This table gives the density, mean nearest-neighbour distance and maximum atomic spin moment of 13 crystals with the rock-salt structure. The figures were calculated, using PBEsol within VASP. Unlike the other columns, the mean atomic mass is fixed by the formula and was not computed.

| crystal | density (g/cm³) | mean nearest-neighbour distance (Å) | mean atomic mass (u) | max. spin moment of an atom (μB) |
|---|---|---|---|---|
| HoBi | 10.12 | 3.129 | 186.95 | 3.54 |
| SmO | 9.15 | 2.472 | 83.18 | 5.48 |
| MnAs | 6.66 | 2.530 | 64.93 | 3.44 |
| CeSb | 7.10 | 3.128 | 130.94 | 0.69 |
| MnN | 6.93 | 2.021 | 34.47 | 2.52 |
| MnTe | 6.96 | 2.792 | 91.27 | 3.89 |
| CeP | 6.10 | 2.856 | 85.55 | 0.32 |
| DyBi | 9.96 | 3.139 | 185.74 | 4.62 |
| FeAs | 7.48 | 2.439 | 65.38 | 2.10 |
| TbTe | 8.19 | 3.074 | 143.26 | 5.51 |
| EuSe | 7.24 | 2.981 | 115.47 | 6.57 |
| ErP | 7.74 | 2.770 | 99.12 | 2.64 |
| GdC | 8.59 | 2.538 | 84.63 | 6.78 |

As a general trend, a crystal with a larger mean nearest-neighbour distance tends to have a higher mean atomic mass too. One case running against this is CeP, whose mean nearest-neighbour distance (2.856 Å) exceeds that of ErP (2.770 Å) while its mean atomic mass (85.55 u) is lower than that of ErP (99.12 u). The largest mean nearest-neighbour distance in the table belongs to DyBi, at 3.139 Å, and the smallest to MnN, at 2.021 Å.